For 14 crystals of space group Cm, the table gives the mean nearest-neighbour distance and Poisson's ratio as calculated with SevenNet-0 in SevenNet 0.13.0. The mean atomic mass is not a result of the calculations but follows directly from the formula.

| crystal | mean nearest-neighbour distance (Å) | Poisson's ratio | mean atomic mass (u) |
|---|---|---|---|
| Ge3SnPb3C | 2.4562 | 0.425 | 121 |
| NiCu2Ag | 2.5281 | 0.393 | 73 |
| MgZn2Cd3O6 | 2.0501 | 0.379 | 49 |
| NiCu3Pt2 | 2.5428 | 0.371 | 107 |
| Si3Sn6Pb | 2.6154 | 0.369 | 100 |
| MgZn4O5 | 1.9978 | 0.360 | 37 |
| Ag4GeCS6 | 2.1349 | 0.351 | 59 |
| Hf2Ti3MoN6 | 2.1230 | 0.349 | 57 |
| YAlGaN3 | 1.9743 | 0.335 | 38 |
| MgZn2CdS4 | 2.4030 | 0.331 | 49 |
| Mg3Sc2Al3InO12 | 1.9507 | 0.318 | 26 |
| ScAlGaInO6 | 1.9161 | 0.315 | 35 |
| Hf8C3N3 | 2.2506 | 0.315 | 108 |
| Al2Ga9InN12 | 1.9463 | 0.286 | 40 |

On the whole, a higher Poisson's ratio goes with a larger mean nearest-neighbour distance. The tendency does not hold for MgZn2Cd3O6 and MgZn2CdS4. Although MgZn2Cd3O6 has a higher Poisson's ratio (0.379, compared with 0.331), its mean nearest-neighbour distance is smaller: 2.0501 Å against 2.4030 Å. MgZn4O5 and Hf8C3N3 form a second exception: MgZn4O5 has the higher Poisson's ratio (0.360 against 0.315), yet its mean nearest-neighbour distance is smaller (1.9978 Å against 2.2506 Å). The Poisson's ratio ranges from 0.286 for Al2Ga9InN12 to 0.425 for Ge3SnPb3C.